## Computed band gap, electron affinity and ionisation energy of films with (100) faces

Below are PBE0 values of band gap, electron affinity and ionisation energy for 6 films with (100) faces, obtained with the unnamed code. All crystal structures had been relaxed with PBEsol prior to these calculations.

| crystal | crystal structure | film | band gap (eV) | electron affinity (eV) | ionisation energy (eV) |
|---|---|---|---|---|---|
| NaScZn4N4(100) | P2/m | 11.5 Å | 2.5 | 1.760 | 4.264 |
| Bi2SeO2(100) | I4/mmm | 7.7 Å | 2.8 | 2.785 | 5.610 |
| ScTaO4(100) | Cmmm | 13.3 Å | 3.0 | 5.118 | 8.166 |
| CeYAg2Se4(100) | C2/m | 18.5 Å | 3.1 | 2.873 | 5.946 |
| KLaTi2O6(100) | I-42m | 10.9 Å | 4.7 | 2.859 | 7.564 |
| TiO2(100) | Pbcn | 4.5 Å | 5.5 | 3.906 | 9.420 |

A higher ionisation energy tends to go with a larger electron affinity. Compared with CeYAg2Se4(100), KLaTi2O6(100) has a higher ionisation energy, 7.564 eV against 5.946 eV, but a smaller electron affinity, 2.859 eV against 2.873 eV. The ionisation energy is highest for TiO2(100), at 9.420 eV, and lowest for NaScZn4N4(100), at 4.264 eV.